### On the birefringence, effective electron mass and effective hole mass of crystals of three elements

The table lists birefringence, effective electron mass and effective hole mass for 6 crystals of three elements, calculated with PBEsol in the unnamed code. Mean atomic masses come directly from the formulas, not from the calculations.

```
crystal           birefringence, extraordinary less ordinary index  electron mass (mₑ)  mean atomic mass (u)  hole mass (mₑ)
Zn6Se5S (P31m)                                                0.03               0.108                 68.27            0.29
B4AsP3 (R3m)                                                  0.01               0.308                 26.39            0.27
Al4AsP3 (R3m)                                                 0.00               0.316                 34.47            0.34
Rb2PtCl6 (Fm-3m)                                              0.00               0.692                 64.30            2.59
ScAlO3 (R-3c)                                                -0.09               2.072                 23.99            0.92
ScNbO4 (I4_1/a)                                              -0.13               1.768                 33.64            1.66
```

The birefringence spans from -0.13 for ScNbO4 to 0.03 for Zn6Se5S. Where the birefringence is higher, the effective electron mass is usually smaller. Compared with ScNbO4, ScAlO3 has a higher birefringence (-0.09, -0.13) and still a larger effective electron mass (2.072 mₑ, 1.768 mₑ).